Computed defect formation energy, maximum shift of a host atom and outward shift of the neighbours of point defects in crystals that contain aluminium

For 9 point defects in crystals that contain aluminium, the following table gives the defect formation energy, maximum shift of a host atom and outward shift of the neighbours. These values come from calculations with SevenNet-l3i5, carried out in SevenNet 0.13.0.

```
crystal,crystal structure,defect,defect formation energy (eV),max. shift of a host atom (Å),mean outward shift of neighbours (Å)
Al9Co7,Pm-3m,"Al-on-Co antisite (site 2 of 3), cell of 32 atoms",2.5,0.10,0.08
Ta3AlC2,P6_3/mmc,"C-on-Al antisite, cell of 48 atoms",4.5,0.16,-0.06
AlInCuO4,R3m,"Al-on-Cu antisite, cell of 28 atoms",-6.3,0.20,-0.13
Al3InO6,R3,"In-on-Al antisite (site 1 of 3), cell of 40 atoms",4.7,0.21,0.17
AlGa2Sb3,I-4m2,"Sb vacancy (next to 4 Ga), −1% biaxial strain in the (001) plane, cell of 29 atoms",1.8,0.22,-0.20
AlW2N,P6_3/mmc,"W-on-Al antisite, cell of 32 atoms",1.4,0.23,0.00
AlGaIn2O6,R3,"O vacancy (site 2 of 2), cell of 39 atoms",4.8,0.45,-0.02
AlInO3,R32,"In vacancy, cell of 39 atoms",6.7,0.49,0.11
Al6NiRu,P-6m2,"Ni-on-Al antisite (next to 7 Al, 1 Ni and 3 Ru), cell of 32 atoms",-1.1,0.52,-0.12
```

The defect formation energy ranges from -6.3 eV for the Al-on-Cu antisite in AlInCuO4 up to 6.7 eV for the In vacancy in AlInO3, so these two crystals mark the lowest and the highest defect formation energy in the table. A general trend links the two properties, in that a larger outward shift of the neighbours usually comes with a higher defect formation energy. Compare the Al-on-Co antisite in Al9Co7 with the O vacancy in AlGaIn2O6: the Al-on-Co antisite in Al9Co7 has the larger outward shift of the neighbours, 0.08 Å against -0.02 Å, while its defect formation energy of 2.5 eV is lower than the 4.8 eV of the O vacancy in AlGaIn2O6. Likewise, the W-on-Al antisite in AlW2N has a larger outward shift of the neighbours than the C-on-Al antisite in Ta3AlC2, at 0.00 Å compared with -0.06 Å, and yet the defect formation energy of the W-on-Al antisite in AlW2N (1.4 eV) is lower than that of the C-on-Al antisite in Ta3AlC2 (4.5 eV). These are neutral defects, and their energies are stated for the exchange of atoms with the pure elements.